The table below lists the maximum atomic spin moment and gap between filled and empty levels of 9 point defects in crystals that contain oxygen, all calculated with r2SCAN-L in VASP 6.6.1. Structure relaxation was done separately, with HSE06, ahead of the calculations reported here.

| crystal | crystal structure | defect | max. spin moment of an atom (μB) | gap between filled and empty levels (eV) |
|---|---|---|---|---|
| YVO4 | I4_1/a | P-doped, cell of 24 atoms | 0.3 | 0.8 |
| LiH3C3N3ClO3 | R3m | H vacancy, cell of 27 atoms | 0.4 | 1.2 |
| SiO2 | P4_12_12 | Zn-doped, cell of 24 atoms | 0.4 | 0.2 |
| CdSnO3 | R3c | F interstitial, cell of 41 atoms | 0.5 | 0.5 |
| Nb2O5 | C2/c | H-doped, cell of 28 atoms | 0.6 | 0.4 |
| Bi2SiO5 | Cmc2_1 | Ti-doped, cell of 32 atoms | 0.9 | 0.7 |
| TiO2 | rutile | Mo-doped, cell of 48 atoms | 1.4 | 0.3 |
| ZrO2 | P2_1/c | Ru-doped, cell of 24 atoms | 1.5 | 0.4 |
| MnNiHO3 | Cmc2_1 | Au-doped, cell of 24 atoms | 3.6 | 1.1 |

In this table, gap between filled and empty levels and maximum atomic spin moment show no clear relation to each other.